### Results for crystals of space group Pmmm that contain phosphorus: density and volume per atom

The table below lists the density and volume per atom of 9 crystals of space group Pmmm that contain phosphorus, which I calculated with PBE in VASP 6.6.1. Unlike the other values, the mean atomic mass follows from the chemical formula and not from the calculations.

| crystal | mean atomic mass (u) | density (g/cm³) | volume per atom (Å³) |
|---|---|---|---|
| BP | 20.9 | 1.669 | 20.8 |
| RbYP | 68.4 | 2.093 | 54.3 |
| GaP | 50.3 | 3.894 | 21.5 |
| CsNaP2 | 54.5 | 3.123 | 29.0 |
| Hg3P2 | 132.7 | 7.047 | 31.3 |
| Al2P | 28.3 | 2.296 | 20.5 |
| RbP2 | 49.1 | 3.365 | 24.2 |
| Ga5InP6 | 54.1 | 5.008 | 17.9 |
| Ga2PN | 46.1 | 4.776 | 16.0 |

If we sort the table by volume per atom, Ga2PN comes at one end with 16.0 Å³ and RbYP at the other with 54.3 Å³. If I compare two crystals from the table, the one with the larger volume per atom more often than not has the higher mean atomic mass.

Not every pair fits. For BP and Ga5InP6 the volume per atom is 20.8 Å³ and 17.9 Å³, the mean atomic mass 20.9 u and 54.1 u, so BP has the lower mean atomic mass in spite of its larger volume per atom. If I average the volume per atom over the 3 crystals that contain gallium, I get 18.5 Å³. For the rest the mean is 30.0 Å³.